I ran r2SCAN calculations in VASP 6.6.1 for 11 crystals of four elements, and the table gives their maximum atomic spin moments. For the structures, I used the result of a relaxation with PBE+U done before these runs. The mean atomic mass column is derived from the formulas, not from the calculations.

\begin{tabular}{lrr}
\hline
crystal & mean atomic mass (u) & max. spin moment of an atom (μB) \\
\hline
MnAg5BiO6 (P-31c) & 69 & 3.1 \\
Sr3FeRe2O9 (P6\_3mc) & 56 & 3.9 \\
VTlCdF7 (Cmcm) & 50 & 1.0 \\
Rb5Fe2NiO6 (I-42d) & 50 & 3.3 \\
ZrFeAgO4 (Pnma) & 46 & 4.1 \\
LiCoPbF6 (P321) & 43 & 3.2 \\
RbNiAsO4 (R-3) & 40 & 1.7 \\
Na2Mn3WO8 (C2/c) & 37 & 4.5 \\
NaCrPdF6 (P4\_2nm) & 33 & 2.9 \\
MgMnGe2O6 (C2/c) & 32 & 4.5 \\
Li5Mn2Ni5O12 (C2) & 26 & 3.0 \\
\hline
\end{tabular}

For the crystals that contain fluorine, 3 in all, the mean maximum atomic spin moment comes to 2.4 μB, against 3.5 μB for the remaining ones. Knowing the mean atomic mass of a crystal in this set says little about its maximum atomic spin moment.